### Bulk modulus, elastic constant C13 and elastic constant C11 of crystals of space group I-4m2

The table below lists the bulk modulus, elastic constant C13 and elastic constant C11 of 11 crystals of space group I-4m2, all calculated with PBEsol in GPAW 26.7.0.

```
crystal    bulk modulus (GPa)  C13 (GPa)  C11 (GPa)
KLiCdTe2                21.35       10.8       48.5
KLiHgTe2                21.81       12.1       48.2
KLiZnTe2                23.66       11.8       56.7
Hg3Te2S                 46.72       41.0       72.2
Al2InSb3                48.66       36.6       88.8
Zn3Te2Se                55.03       43.9       96.3
Cd2HgSe2S               55.35       49.5       81.7
Al3Sb2As                59.20       44.7      107.8
MgCu2SeS2               75.61       68.6      111.7
AlIn2AsN2              111.41       98.4      167.1
TiSi2C3                200.11      140.4      405.1
```

Of all the crystals here, KLiCdTe2 has the lowest bulk modulus, 21.35 GPa, and TiSi2C3 the highest, 200.11 GPa. Crystals with a higher elastic constant C13 mostly have a higher bulk modulus as well, though not in every case. Compare KLiHgTe2 and KLiZnTe2: KLiHgTe2 has an elastic constant C13 of 12.1 GPa and KLiZnTe2 one of 11.8 GPa, so KLiHgTe2 has the higher elastic constant C13. Its bulk modulus is lower, though: 21.81 GPa for KLiHgTe2, 23.66 GPa for KLiZnTe2.